# Table of minimum direct gap, electron affinity and ionisation energy for films with (11-20) faces that contain arsenic

Calculated minimum direct gap, electron affinity and ionisation energy of 6 films with (11-20) faces that contain arsenic (PBE+D3(BJ), VASP 6.6.1). The crystal structures had been relaxed with r2SCAN before these calculations.

```json
[
  {"crystal": "Ga2BAs3(11-20)", "crystal structure": "P3m1", "film": "3.9 Å", "minimum direct gap (eV)": 1.7, "electron affinity (eV)": 3.75, "ionisation energy (eV)": 5.416},
  {"crystal": "GaAs(11-20)", "crystal structure": "wurtzite", "film": "6.1 Å", "minimum direct gap (eV)": 1.4, "electron affinity (eV)": 4.42, "ionisation energy (eV)": 5.322},
  {"crystal": "Al5SbAs3P(11-20)", "crystal structure": "R3m", "film": "8.1 Å", "minimum direct gap (eV)": 1.3, "electron affinity (eV)": 4.17, "ionisation energy (eV)": 5.154},
  {"crystal": "AlGaInAs3(11-20)", "crystal structure": "P3m1", "film": "6.2 Å", "minimum direct gap (eV)": 0.7, "electron affinity (eV)": 4.68, "ionisation energy (eV)": 5.125},
  {"crystal": "Al4Sb3As(11-20)", "crystal structure": "R3m", "film": "6.4 Å", "minimum direct gap (eV)": 0.2, "electron affinity (eV)": 4.86, "ionisation energy (eV)": 5.031},
  {"crystal": "GaInAs2(11-20)", "crystal structure": "R3m", "film": "10.4 Å", "minimum direct gap (eV)": 0.8, "electron affinity (eV)": 4.07, "ionisation energy (eV)": 4.870}
]
```

A larger minimum direct gap tends to go with a smaller electron affinity, with some exceptions. The trend does not hold for GaAs(11-20) and GaInAs2(11-20). GaAs(11-20) has the larger minimum direct gap, 1.4 eV against 0.8 eV, but its electron affinity is larger, 4.42 eV against 4.07 eV.